The table below lists volume per atom, longitudinal speed of sound and Debye temperature for 9 crystals of space group Pa-3, all calculated with r2SCAN+D3(BJ) in VASP.

```
crystal	volume per atom (Å³)	longitudinal speed of sound (km/s)	elastic Debye temperature (K)
PtS2	16.577	5.11	328.5
RuSe2	17.495	6.03	457.6
HfTe2	29.297	3.76	213.0
TiS2	17.720	7.10	463.1
AlAs	20.799	5.97	425.3
TiTe2	27.053	4.12	262.2
TiSe2	20.607	5.19	325.7
RuS2	14.679	7.71	627.1
AlP	18.581	8.09	595.2
```

- The volume per atom of HfTe2 is largest in the table at 29.297 Å³, while that of RuS2 is smallest at 14.679 Å³.
- Roughly speaking, Debye temperature runs against volume per atom: a larger volume per atom mostly goes with a lower Debye temperature.
- Compare AlP with PtS2: volume per atom is 18.581 Å³ and 16.577 Å³, Debye temperature is 595.2 K and 328.5 K. So AlP has the larger volume per atom but the higher Debye temperature.